Using Quantum ESPRESSO, rev-vdW-DF2 calculations were carried out for 8 crystals that contain chlorine. The table holds their calculated mean nearest-neighbour distance, band gap and bulk modulus.

| crystal | structure | mean nearest-neighbour distance (Å) | band gap (eV) | bulk modulus (GPa) |
|---|---|---|---|---|
| LaTeCl | P6_3mc | 3.02 | 2.1 | 42.5 |
| BeCl2 | CdI2 type | 2.26 | 5.7 | 35.3 |
| CdCl2 | R-3m | 2.66 | 3.2 | 21.6 |
| HgCl | I4/mmm | 2.46 | 2.2 | 21.3 |
| AuCl | P4_2/ncm | 2.35 | 1.7 | 17.9 |
| BeCl2 | Ibam | 2.04 | 6.3 | 13.2 |
| PCl3 | P6_3 | 2.09 | 3.8 | 7.3 |
| SnCl4 | P-43m | 2.32 | 2.6 | 6.3 |

Crystals with a larger mean nearest-neighbour distance mostly had a smaller band gap. An exception appeared between CdCl2 and AuCl. The mean nearest-neighbour distance was 2.66 Å for CdCl2 and 2.35 Å for AuCl, but the band gap was 3.2 eV and 1.7 eV, so the band gap of CdCl2 was larger. LaTeCl had the largest mean nearest-neighbour distance, at 3.02 Å, and BeCl2 (Ibam) the smallest, at 2.04 Å.